Below you will find 17 crystals that contain arsenic. Their mean nearest-neighbour distance and density were computed with MACE-MPA-0+D3(BJ) in MACE. We list the mean atomic mass for reference. It is obtained from the formula alone.

```
crystal,structure,mean atomic mass (u),mean nearest-neighbour distance (Å),density (g/cm³)
In2Tl2CdAs4Se,R3m,112.95,2.6572,6.4
Ga3In3Sb4As2,Cm,99.21,2.6055,5.6
In4SbAsP2,R3m,89.74,2.5985,5.2
GaIn5As5P,Pm,87.45,2.5588,5.3
GaIn3AsP3,R3m,72.75,2.5030,4.8
Al5InAs6,Cm,58.27,2.4610,4.1
Al6GaAs7,R3m,54.00,2.4538,3.9
AlGa2As3,I-4m2,65.20,2.4533,4.7
GaAlAs2,R3m,61.64,2.4529,4.5
Al4Sb2AsP,Cm,57.17,2.4510,3.8
As2S3,P2_1/c,49.20,2.2953,3.6
Ga6As5N,P31m,67.25,2.2510,5.4
Sr2BiAsO6,I4/m,55.51,2.0662,6.7
GaBAsN,P-6m2,42.37,1.8859,4.7
B4As3N,P-43m,35.25,1.8526,5.0
Ga3AsP2O12,C2,29.89,1.6408,3.7
CsAsH2O4,P2_1/m,34.23,1.4961,3.6
```

If you compare pairs of crystals, the one with the higher mean atomic mass mostly also has the higher density. Compare GaIn3AsP3 with Sr2BiAsO6: GaIn3AsP3 has a higher mean atomic mass (72.75 u versus 55.51 u), and still its density of 4.8 g/cm³ is lower than the 6.7 g/cm³ of Sr2BiAsO6. Why is GaIn3AsP3 less dense than Sr2BiAsO6 when its atoms are heavier? The answer lies entirely in the volume. Each atom in GaIn3AsP3 takes up 25.2 Å³, in Sr2BiAsO6 only 13.8 Å³.

A calculated crystal is not always one that can be made. Some of the crystals here exist only on paper, and calculations like these cannot settle the question.